The following data cover 7 crystals of space group R3m. For each, the table gives the minimum direct gap, effective electron mass, mean nearest-neighbour distance and effective hole mass, calculated with rev-vdW-DF2 in CP2K.

```
crystal,minimum direct gap (eV),electron mass (mₑ),mean nearest-neighbour distance (Å),hole mass (mₑ)
ScGeBiTe4,0.8,0.51,2.981,0.2
Al7Sb3As4,0.5,0.09,2.535,0.3
MoS2,1.7,0.67,2.421,0.7
SiSnP2,1.2,0.31,2.350,0.4
ScInN2,0.9,0.18,2.128,0.5
Hf2GeN4,0.6,0.16,2.002,0.9
ScAlO3,4.4,1.60,1.921,0.9
```

The largest mean nearest-neighbour distance in the table belongs to ScGeBiTe4 (2.981 Å). The smallest mean nearest-neighbour distance belongs to ScAlO3 (1.921 Å). Broadly, the effective hole mass moves against the mean nearest-neighbour distance: a larger mean nearest-neighbour distance mostly goes with a smaller effective hole mass. Compare MoS2 with SiSnP2: the mean nearest-neighbour distance of MoS2 is larger (2.421 Å against 2.350 Å), while its effective hole mass is larger (0.7 mₑ against 0.4 mₑ). This runs against the tendency.